Here you find 21 crystals that contain chlorine. For each of them, the minimum direct gap, volume per atom and refractive index were calculated with PBEsol in Quantum ESPRESSO, and the table shows the results.

| crystal | structure | minimum direct gap (eV) | volume per atom (Å³) | long-wavelength refractive index |
|---|---|---|---|---|
| LiAgCl2 | P4/mmm | 3.601 | 19.066 | 2.066 |
| Ca3AsCl3 | Pm-3m | 1.661 | 26.257 | 2.171 |
| NaAgCl2 | P4/mmm | 3.269 | 20.853 | 2.003 |
| Cs2LiYCl6 | Fm-3m | 4.846 | 27.731 | 1.753 |
| KCl | CsCl type | 5.228 | 25.859 | 1.642 |
| CsKHCl | P4mm | 3.198 | 32.560 | 1.628 |
| Cs2NaSbCl6 | Fm-3m | 3.152 | 30.762 | 1.801 |
| CsCl | rock salt | 4.959 | 40.877 | 1.581 |
| Na3Cl2F | I4/mmm | 4.860 | 19.304 | 1.540 |
| YBi2ClO4 | P4/mmm | 1.493 | 16.349 | 2.404 |
| Ca3PCl3 | Pm-3m | 1.656 | 25.344 | 2.159 |
| CsNaYTlCl6 | F-43m | 4.265 | 29.397 | 1.776 |
| CsHClF | Ima2 | 5.173 | 24.121 | 1.538 |
| AgCl | CsCl type | 2.264 | 18.465 | 2.511 |
| TlCl | rock salt | 2.071 | 31.518 | 2.165 |
| Cs2NaLaCl6 | Fm-3m | 5.080 | 32.528 | 1.671 |
| K2SnCl6 | Fm-3m | 2.334 | 27.329 | 1.725 |
| PbBiClO2 | Cmcm | 1.945 | 19.203 | 2.447 |
| Cs2NaAlCl6 | Fm-3m | 4.065 | 26.580 | 1.716 |
| CdCl2 | Pnnm | 2.691 | 24.407 | 1.980 |
| Cs2SnBr4Cl2 | I4/mmm | 1.393 | 33.743 | 1.848 |

The highest refractive index in the table belongs to AgCl and the lowest refractive index to CsHClF. The refractive index and the minimum direct gap tend to move in opposite directions in this table, although not every pair of crystals follows the pattern. One exception is AgCl, whose refractive index of 2.511 is higher than the 1.848 of Cs2SnBr4Cl2, whilst its minimum direct gap, 2.264 eV, is larger than 1.393 eV. K2SnCl6 (refractive index 1.725, minimum direct gap 2.334 eV) and Cs2NaAlCl6 (refractive index 1.716, minimum direct gap 4.065 eV) show that two crystals with nearly equal refractive index can differ clearly in minimum direct gap. On average, the refractive index is 1.701 for the 9 crystals that contain caesium. For the remaining crystals it is 2.068.